# Data on density of states near the Fermi level, work function and maximum atomic spin moment for films that contain iron

Using VASP 6.6.1 at the optB86b-vdW level, we calculated the density of states near the Fermi level, work function and maximum atomic spin moment of 6 films that contain iron. The table summarizes the results. The crystal structures were relaxed beforehand with PBEsol.

| crystal | crystal structure | film | DOS within 0.2 eV of the Fermi level (states/eV per atom) | work function (eV) | max. spin moment of an atom (μB) |
|---|---|---|---|---|---|
| MnFeCo2(010) | – | 8 Å, Mn at the surface | 1.04 | 5.0 | 3.17 |
| FeCo(010) | – | 8 Å, Fe at the surface | 1.02 | 5.1 | 2.77 |
| Fe3Ni(111) | Cu3Au type | 8.0 Å | 1.30 | 5.2 | 2.65 |
| Fe2B(101) | I4/mcm | 6.4 Å | 0.87 | 4.5 | 2.47 |
| AlFeCo2(010) | – | 8 Å, Al at the surface | 0.96 | 4.8 | 2.27 |
| Fe2MoB4(001) | Immm | 12.5 Å | 0.52 | 4.8 | 1.60 |

MnFeCo2(010) has the largest maximum atomic spin moment in the table at 3.17 μB, while Fe2MoB4(001) has the smallest at 1.60 μB. Crystals with a larger maximum atomic spin moment tend to have a higher density of states near the Fermi level as well. MnFeCo2(010) departs from this trend: its maximum atomic spin moment of 3.17 μB exceeds the 2.65 μB of Fe3Ni(111), yet its density of states near the Fermi level of 1.04 states/eV per atom is lower than the 1.30 states/eV per atom of Fe3Ni(111). The mean maximum atomic spin moment is 2.74 μB among the 3 crystals that contain cobalt and 2.24 μB among the others.